### Crystals of three elements: Young's modulus, basal-plane product of resistivity and mean free path, density and Debye temperature

The table holds calculated Young's modulus, basal-plane product of resistivity and mean free path, density and Debye temperature. It covers 8 crystals of three elements. The method is PBE, and the program is VASP. Volumes from PBE tend to be a little too large. As a result, densities tend to be a little too low.

```
crystal,structure,Young's modulus (GPa),basal-plane product of resistivity and mean free path (×10⁻¹⁶ Ω m²),density (g/cm³),elastic Debye temperature (K)
FeCoNi,I4mm,164.48,6.0,8.6,398.9
ZrHfGe2,P4/mmm,126.51,37.9,8.5,290.9
Al2PN,R-3m,119.37,11.5,3.4,524.5
TiAl2Ag,P4/mmm,149.95,18.1,5.4,434.3
ZrMoSi2,R-3m,117.41,12.0,5.8,352.9
Hf2TaC3,I4/mmm,491.68,13.6,13.2,566.1
LiMg2Ag3,P-3m1,50.09,9.3,5.9,227.3
ScAl2Ru3,P-3m1,203.05,9.3,7.6,434.1
```

The basal-plane product of resistivity and mean free path ranges from 6.0 ×10⁻¹⁶ Ω m² for FeCoNi to 37.9 ×10⁻¹⁶ Ω m² for ZrHfGe2. In this table, basal-plane product of resistivity and mean free path and Debye temperature show no clear relation.